### Point defects in crystals that contain silicon: calculated distance to the site's neighbours and change in volume per atom

For 10 point defects in crystals that contain silicon, the distance to the site's neighbours and change in volume per atom were calculated with PET-OMat-S, using UPET. The results are given in the following table.

| crystal | crystal structure | defect | mean distance to neighbours (Å) | change in volume (%) |
|---|---|---|---|---|
| Si5Ge7 | Cm | Bi-doped, cell of 36 atoms | 2.689 | 2.20 |
| BaSi2 | Pnma | Pt-doped, cell of 24 atoms | 2.498 | -0.03 |
| LaMn2Si2 | I4/mmm | 25% Sb, −1.5% biaxial strain in the (001) plane | 2.540 | 5.38 |
| YCo4Si | P-6m2 | 16.7% Bi | 2.554 | 3.04 |
| Si4GeSn3 | P-43m | 25% Ga | 2.616 | 1.85 |
| Mn3Fe3Si2 | P-6m2 | 16.7% Ga | 2.553 | 1.09 |
| TiTaSi4 | P2_1/m | 6.25% Bi | 2.794 | 4.77 |
| SiO2 | P3_221 | 11.1% Al | 1.747 | 2.93 |
| NbSi2 | P6_422 | Mo-doped, cell of 27 atoms | 2.689 | -1.02 |
| Si3Ge7 | R3m | P-doped, cell of 30 atoms | 2.424 | -0.23 |

The distance to the site's neighbours ranged from 1.747 Å for SiO2 with 11.1% Al to 2.794 Å for TiTaSi4 with 6.25% Bi. The distance to the site's neighbours did not follow the change in volume per atom in any recognizable way among these crystals.